The table below lists the change in volume per atom and distance to the site's neighbours of 19 point defects in crystals that contain gallium, calculated with MACE-MPA-0 in MACE 0.3.16.

| crystal | crystal structure | defect | change in volume (%) | mean distance to neighbours (Å) |
|---|---|---|---|---|
| AlGaPN | Pm | O-doped, cell of 32 atoms | 2.4 | 2.2057 |
| AlGa5N6 | P3m1 | O-doped, cell of 48 atoms | 0.5 | 2.0597 |
| GaAlAs2 | R3m | Te-doped, cell of 28 atoms | 1.3 | 2.7052 |
| Ga4GeO8 | C2/m | 25% Pb | 11.6 | 2.3159 |
| Sc2Ga5InN8 | P-42m | Zn-doped, cell of 32 atoms | −0.4 | 2.0594 |
| Ga2Cu | P4/mmm | 25% Si | −3.5 | 2.6435 |
| ScAl2GaO6 | Imm2 | P-doped, cell of 40 atoms | 4.7 | 2.3350 |
| Ga2AsP | R3m | In-doped, cell of 32 atoms | 1.6 | 2.5926 |
| GaInN2 | P3m1 | Cd-doped, cell of 36 atoms | 2.7 | 2.2854 |
| Li2AlGaO4 | C222_1 | 12.5% Ti | 0.7 | 1.8436 |
| RbGa3 | I-4m2 | Si-doped, cell of 24 atoms | −1.1 | 2.5327 |
| AlGaInP3 | C2 | Ge-doped, cell of 36 atoms | 0.2 | 2.4167 |
| GaInSb2 | R3m | 25% Pb | 4.7 | 3.0252 |
| GaCuSe2 | I-42d | Ir-doped, cell of 32 atoms | −0.4 | 2.4207 |
| Ga2O3 | C2/m | 8.33% Ge | 0.4 | 1.7966 |
| Al5GaP6 | Cm | Sn-doped, cell of 36 atoms | 2.1 | 2.6105 |
| Ga5BAs6 | Pmm2 | Si-doped, cell of 24 atoms | −0.4 | 2.3826 |
| GaIn3As2P2 | P-4m2 | Ge-doped, cell of 32 atoms | 0.5 | 2.5566 |
| AlGa3Sb4 | P3m1 | As-doped, cell of 32 atoms | −1.2 | 2.5477 |

No consistent tendency linking distance to the site's neighbours to change in volume per atom can be made out from these data. When only the 4 crystals that contain oxygen are considered, the mean distance to the site's neighbours is 2.0728 Å. The rest average 2.4696 Å.